### Results for crystals that contain oxygen: minimum optical phonon frequency, volume per atom, elastic constant C44 and bulk modulus

The 11 crystals that contain oxygen in the following table were each treated with MACE-MPA-0 in MACE 0.3.16, and the table shows the calculated minimum optical phonon frequency, volume per atom, elastic constant C44 and bulk modulus.

```
crystal              min. optical phonon at Γ (cm⁻¹)  volume per atom (Å³)  C44 (GPa)  bulk modulus (GPa)
K2TaVO6 (Fm-3m)                              -220.51                12.253      96.84               171.4
BaTi2SnO6 (Fm-3m)                            -194.33                12.701     102.26               175.6
Na2TaNbO6 (Fm-3m)                            -116.82                12.753      72.13               182.6
AuSbO2 (R-3m)                                -104.43                17.680      10.63                73.7
SrGdCuO4 (I4mm)                                31.04                12.794      67.71               133.7
Mg2In2O5 (P6_3/mmc)                            39.94                13.413      45.80               122.4
SrCaSb4O12 (P-31m)                             60.84                14.474      38.07                94.4
YbLuAl2O6 (P-3m1)                              66.51                11.648      80.45               155.7
Sc2Hf3C4O (R3m)                                67.61                12.540     129.38               204.9
La2AlNiO6 (P4/mmm)                             68.23                11.379     117.05               182.6
MgAl3GaCuO8 (R3m)                             149.18                10.002      65.08               172.2
```

On the whole, the bulk modulus is higher where the elastic constant C44 is higher. The trend does not hold everywhere. Compare K2TaVO6 and Na2TaNbO6, with an elastic constant C44 of 96.84 GPa and 72.13 GPa respectively. Although K2TaVO6 has the higher elastic constant C44, its bulk modulus of 171.4 GPa is lower than the 182.6 GPa found for Na2TaNbO6.

The same is true of YbLuAl2O6 and MgAl3GaCuO8. With an elastic constant C44 of 80.45 GPa, YbLuAl2O6 sits above MgAl3GaCuO8 at 65.08 GPa, yet the bulk modulus of YbLuAl2O6 (155.7 GPa) is lower than that of MgAl3GaCuO8 (172.2 GPa). Sc2Hf3C4O has the highest bulk modulus in the table, at 204.9 GPa, whereas the lowest bulk modulus belongs to AuSbO2, at 73.7 GPa. In the table of phonon frequencies, a negative value is the usual way of writing an imaginary frequency. An imaginary frequency means that the structure is not stable in this form.